Computed density, formation energy and mean nearest-neighbour distance for a set of crystals of space group R-3m that contain silicon

The following table lists 9 crystals of space group R-3m that contain silicon together with their density, formation energy and mean nearest-neighbour distance, values that were obtained from PBE calculations carried out in Quantum ESPRESSO 7.5. Whereas the other quantities were calculated, the mean atomic mass is obtained directly from the formula of each crystal.

| crystal | density (g/cm³) | formation energy (eV/atom) | mean atomic mass (u) | mean nearest-neighbour distance (Å) |
|---|---|---|---|---|
| Nb2SiC | 6.578 | -0.45 | 56.5 | 2.3306 |
| TiSiN2 | 4.978 | -0.94 | 26.0 | 1.9901 |
| Si5GeN8 | 4.414 | -0.74 | 23.2 | 1.8283 |
| Si3Pb3N8 | 8.151 | 0.44 | 58.4 | 1.9319 |
| CoPt3Si8 | 7.807 | -0.44 | 72.4 | 2.4102 |
| CoAuSi4 | 6.641 | -0.11 | 61.4 | 2.3570 |
| ZnSiN2 | 5.729 | -0.31 | 30.4 | 2.0027 |
| GaCu2Ag4Si | 8.682 | 0.12 | 82.0 | 2.7064 |
| CoPtRu2Si8 | 6.347 | -0.35 | 56.7 | 2.3885 |

Looking across the table, the mean atomic mass is mostly higher where the mean nearest-neighbour distance is larger, even if this does not hold for every pair of crystals. Nb2SiC runs against this tendency: its mean nearest-neighbour distance of 2.3306 Å is larger than that of Si3Pb3N8 (1.9319 Å), yet its mean atomic mass, 56.5 u, is lower than the 58.4 u found for Si3Pb3N8.